The table below lists the elastic constant C33, lattice parameter c, longitudinal speed of sound and Debye temperature of 8 crystals with the wurtzite structure, as calculated with SevenNet-l3i5+D3(BJ) in SevenNet 0.13.0.

<table>
<tr><th>crystal</th><th>C33 (GPa)</th><th>c (Å)</th><th>longitudinal speed of sound (km/s)</th><th>elastic Debye temperature (K)</th></tr>
<tr><td>SiC</td><td>469.29</td><td>5.04</td><td>10.9</td><td>937.58</td></tr>
<tr><td>CdSe</td><td>77.22</td><td>7.09</td><td>3.4</td><td>160.45</td></tr>
<tr><td>InAs</td><td>87.15</td><td>7.05</td><td>3.8</td><td>212.13</td></tr>
<tr><td>AlAs</td><td>136.34</td><td>6.56</td><td>5.5</td><td>332.66</td></tr>
<tr><td>CdS</td><td>88.66</td><td>6.79</td><td>4.0</td><td>187.48</td></tr>
<tr><td>CdTe</td><td>66.61</td><td>7.57</td><td>3.1</td><td>137.92</td></tr>
<tr><td>GaAs</td><td>124.09</td><td>6.58</td><td>4.4</td><td>266.34</td></tr>
<tr><td>ZnO</td><td>199.26</td><td>5.27</td><td>5.8</td><td>377.85</td></tr>
</table>

Without exception, the crystals stand in the same order whether they are arranged by elastic constant C33 or by longitudinal speed of sound. At 469.29 GPa, the elastic constant C33 of SiC is the highest in this set. That of CdTe, at 66.61 GPa, is the lowest. Substituting one element by its heavier group neighbours lowers the elastic constant C33 step by step (AlAs 136.34 GPa, GaAs 124.09 GPa, InAs 87.15 GPa). Averaged over the 3 crystals that contain cadmium, the elastic constant C33 is 77.50 GPa. For the others, the average is 203.23 GPa.